Calculated Fermi velocity and net spin moment per atom of crystals with the half-Heusler structure

The table lists the Fermi velocity and net spin moment per atom of 13 crystals with the half-Heusler structure, calculated with PBE in GPAW 26.7.0. No calculation is involved in the mean atomic mass. It is fixed by the formula.

\begin{tabular}{lrrr}
\hline
crystal & mean Fermi velocity (×10⁵ m/s) & net moment per atom (μB) & mean atomic mass (u) \\
\hline
MnPtSb & 7.125 & 1.346 & 123.93 \\
LiCeBi & 0.864 & 0.457 & 118.68 \\
MnHgSi & 5.249 & 1.480 & 94.54 \\
MnPdSb & 7.483 & 1.353 & 94.37 \\
MnPtSi & 5.088 & 1.024 & 92.70 \\
MnCoTe & 4.309 & 1.333 & 80.49 \\
MnCoSb & 3.282 & 1.000 & 78.54 \\
MnAgSi & 8.813 & 1.334 & 63.63 \\
MnNiAs & 6.422 & 1.333 & 62.85 \\
VNiAs & 1.395 & 0.648 & 61.52 \\
CoNiSi & 1.987 & 0.468 & 48.57 \\
AlCoNi & 1.713 & 0.396 & 48.20 \\
VNiP & 1.678 & 0.613 & 46.87 \\
\hline
\end{tabular}

Crystals with a higher Fermi velocity tend to have a larger net spin moment per atom as well. Compare MnAgSi and MnHgSi: Fermi velocity 8.813 ×10⁵ m/s and 5.249 ×10⁵ m/s, net spin moment per atom 1.334 μB and 1.480 μB. Despite the higher Fermi velocity, MnAgSi has the smaller net spin moment per atom. The mean net spin moment per atom is 1.275 μB for the 8 crystals that contain manganese and 0.516 μB for all others. The net spin moment per atom ranges from 0.396 μB for AlCoNi to 1.480 μB for MnHgSi.